Calculations with optB88-vdW in VASP were carried out for 7 crystals that contain germanium, and the resulting longitudinal speed of sound, Debye temperature, density and mean nearest-neighbour distance are collected in the table.

```
crystal	structure	longitudinal speed of sound (km/s)	elastic Debye temperature (K)	density (g/cm³)	mean nearest-neighbour distance (Å)
GeTe	R3m	3.3	215	5.8	2.86
GeTe	NiAs type	3.8	240	5.9	3.05
GeCO4	I-4	5.5	465	3.7	1.47
NbGe2	I4/mmm	5.9	476	7.9	2.79
SiGe	wurtzite	6.2	449	3.8	2.42
SiGe	zinc blende	6.2	450	3.8	2.42
GeO2	rutile	8.0	698	5.9	1.91
```

A higher longitudinal speed of sound mostly goes together with a higher Debye temperature in this table. A counterexample is given by SiGe (wurtzite) and GeCO4. Although SiGe (wurtzite) has the higher longitudinal speed of sound (6.2 km/s against 5.5 km/s), a lower Debye temperature is obtained for it (449 K against 465 K). In terms of Debye temperature, GeO2 comes out on top with 698 K, and GeTe (R3m) at the bottom with 215 K.